Ionisation energy, band gap and electron affinity computed for films with (010) faces

For 6 films with (010) faces, the table gives the ionisation energy, band gap and electron affinity as calculated in GPAW 26.7.0 at the PBE level. All structures had been relaxed beforehand with r2SCAN.

| crystal | crystal structure | film | ionisation energy (eV) | band gap (eV) | electron affinity (eV) |
|---|---|---|---|---|---|
| Ga3Sb2P(010) | Imm2 | 18.7 Å | 4.4 | 0.3 | 4.025 |
| Ga3Sb2As(010) | Imm2 | 6.3 Å | 4.8 | 0.1 | 4.652 |
| SnSiO4(010) | Cmmm | 9.7 Å | 6.8 | 1.4 | 5.436 |
| Ta2O5(010) | Cmmm | 19.7 Å | 5.6 | 0.8 | 4.787 |
| CaCl2(010) | Pnnm | 16.2 Å | 7.7 | 5.2 | 2.527 |
| Au2O3(010) | Fdd2 | 9.6 Å | 6.0 | 0.3 | 5.773 |

CaCl2(010) has the largest band gap in the table, 5.2 eV, and Ga3Sb2As(010) has the smallest band gap, 0.1 eV. Crystals with a larger band gap mostly have a higher ionisation energy as well. Ga3Sb2P(010) and Ga3Sb2As(010) go against this tendency. Ga3Sb2P(010) has the larger band gap (0.3 eV against 0.1 eV), yet its ionisation energy is lower: 4.4 eV against 4.8 eV.